The table below lists the shear modulus, longitudinal speed of sound and Debye temperature of 19 crystals of three elements. All values were calculated with PET-OMat-S in UPET 0.3.1.

| crystal | shear modulus (GPa) | longitudinal speed of sound (km/s) | elastic Debye temperature (K) |
|---|---|---|---|
| Al2SbAs (C222) | 34 | 5.12 | 326 |
| CdCuO2 (P4/mmm) | 31 | 4.99 | 305 |
| Si3Sn3N8 (R3) | 81 | 7.28 | 561 |
| ZrHfN2 (P-3m1) | 141 | 6.40 | 534 |
| Co5Ni2Cu (P3m1) | 85 | 5.62 | 458 |
| AgAuPt (C2/c) | 34 | 3.43 | 190 |
| CrAl8Mo (C2/m) | 58 | 6.83 | 510 |
| TaVO4 (P2_1/c) | 99 | 6.91 | 549 |
| ZrNiGe (half-Heusler) | 77 | 5.77 | 419 |
| Pt8SeS7 (P1) | 49 | 4.33 | 271 |
| GaInO3 (P6_3/mmc) | 73 | 6.39 | 489 |
| Zr3HfO8 (Immm) | 88 | 7.15 | 533 |
| CsBiO3 (cubic perovskite) | 58 | 4.61 | 355 |
| MnFeB8 (C2/m) | 217 | 11.12 | 1176 |
| AlIn3Ni2 (Cmmm) | 33 | 4.17 | 268 |
| Sn3Se2S (C2/m) | 23 | 3.77 | 223 |
| MgPbS2 (P4/mmm) | 34 | 4.44 | 296 |
| In3SbP2 (Imm2) | 26 | 4.11 | 248 |
| LiBeP (P4/nmm) | 46 | 7.74 | 667 |

A higher shear modulus usually goes together with a higher Debye temperature in this table. The tendency does not hold for Co5Ni2Cu and LiBeP. Of the two, Co5Ni2Cu has the higher shear modulus, at 85 GPa compared with 46 GPa. Its Debye temperature, however, is lower: 458 K compared with 667 K. The shear modulus ranges from 23 GPa for Sn3Se2S to 217 GPa for MnFeB8.